## Crystals that contain cadmium: formation energy, volume per atom and band gap

For each of 9 crystals that contain cadmium, the table gives formation energy, volume per atom and band gap. The values come from calculations with PBEsol, carried out in the unnamed plane-wave code.

```
crystal               formation energy (eV/atom)  volume per atom (Å³)  band gap (eV)
Cd2Cu4Si2Te3Se5 (Cm)                      -0.180                 24.18          0.000
ZrCdCu2Te4 (Aem2)                         -0.219                 29.25          0.000
LiCdPt6 (P4/mmm)                          -0.278                 14.89          0.000
ZnCd4TeS4 (I-4m2)                         -0.589                 25.17          0.374
MgCdTe2 (Cm)                              -0.601                 33.75          1.453
Zn3CdS4 (Pmm2)                            -0.773                 20.46          1.673
ZnCd5O6 (Amm2)                            -1.069                 14.52          0.000
MgZn4Cd3O8 (Cm)                           -1.427                 13.23          0.436
Mg2CdWO6 (Imm2)                           -2.022                 14.87          1.790
```

Where the volume per atom is larger, the formation energy is mostly higher as well. Against the trend, MgCdTe2, although its volume per atom (33.75 Å³) is larger than that of Cd2Cu4Si2Te3Se5 (24.18 Å³), has a formation energy of -0.601 eV/atom, which is lower than the -0.180 eV/atom of Cd2Cu4Si2Te3Se5. Averaged over the 4 crystals that contain tellurium, the volume per atom is 28.09 Å³. Over the others it is 15.59 Å³.